### Densities of states near the Fermi level of crystals that contain calcium

The table below lists the densities of states near the Fermi level of 16 crystals that contain calcium, calculated with LDA in GPAW 26.7.0. Before these calculations, all structures had already been relaxed with r2SCAN. The mean atomic mass was not a result of the calculations. It follows from the formula.

| crystal | mean atomic mass (u) | DOS within 0.2 eV of the Fermi level (states/eV per atom) |
|---|---|---|
| CaPt2 (cubic Laves) | 143.4 | 0.702 |
| CaCdAu2 (Heusler) | 136.6 | 0.382 |
| Ca2Au2Pb (P4/mbm) | 136.3 | 0.416 |
| CaIr2As2 (I4/mmm) | 114.9 | 0.414 |
| Ba3Ca (Fm-3m) | 113.0 | 1.651 |
| CaPd2 (cubic Laves) | 84.3 | 0.577 |
| CaCu2Sn2 (Cmcm) | 80.9 | 0.344 |
| CaCu2Sn2 (C2/m) | 80.9 | 0.371 |
| CaCo2As2 (I4/mmm) | 61.6 | 0.651 |
| CaCuAs (P6_3/mmc) | 59.5 | 0.135 |
| CaLiGa (P-6m2) | 38.9 | 0.837 |
| CaNiO2 (P4/mmm) | 32.7 | 0.703 |
| CaP6 (Pm-3m) | 32.3 | 0.510 |
| CaAl2 (cubic Laves) | 31.3 | 0.467 |
| CaAl6 (Pm-3m) | 28.9 | 0.242 |
| CaC6 (Pm-3m) | 16.0 | 0.538 |

In this table, the density of states near the Fermi level and the mean atomic mass showed no clear relation to each other.